Computed minimum direct gap, ionisation energy and electron affinity, films with (110) faces

Below are the minimum direct gap, ionisation energy and electron affinity for 8 films with (110) faces. All values are my own calculations, done with HSE06@PBE in GPAW. I did not relax the structures with the method used for these numbers. They were relaxed with LDA first.

| crystal | crystal structure | film | minimum direct gap (eV) | ionisation energy (eV) | electron affinity (eV) |
|---|---|---|---|---|---|
| KNa2AgH4(110) | – | 10 Å, Ag at the surface | 3.51 | 4.816 | 2.63 |
| PbSe(110) | rock salt | 4.4 Å | 2.28 | 5.133 | 3.04 |
| In3AsP2(110) | – | 12 Å, As at the surface | 1.68 | 5.294 | 3.65 |
| MgZnO2(110) | P4/mmm | 8.4 Å | 4.50 | 5.791 | 2.65 |
| MgCd3O4(110) | – | 14 Å, Mg at the surface | 1.48 | 6.233 | 4.75 |
| Ta2O5(110) | Cmmm | 11.0 Å | 4.79 | 7.687 | 3.44 |
| In2Si2O7(110) | C2/m | 10.3 Å | 4.58 | 8.665 | 4.29 |
| CdF2(110) | fluorite | 7.5 Å | 5.37 | 9.044 | 3.84 |

As a rule in this table, a larger electron affinity goes together with a higher ionisation energy. I note MgCd3O4(110) against CdF2(110) as an exception: the electron affinity is 4.75 eV vs. 3.84 eV, so the electron affinity of MgCd3O4(110) is larger, while its ionisation energy, 6.233 eV, is lower than the 9.044 eV I get for CdF2(110). The ionisation energy ranges from 4.816 eV for KNa2AgH4(110) to 9.044 eV for CdF2(110).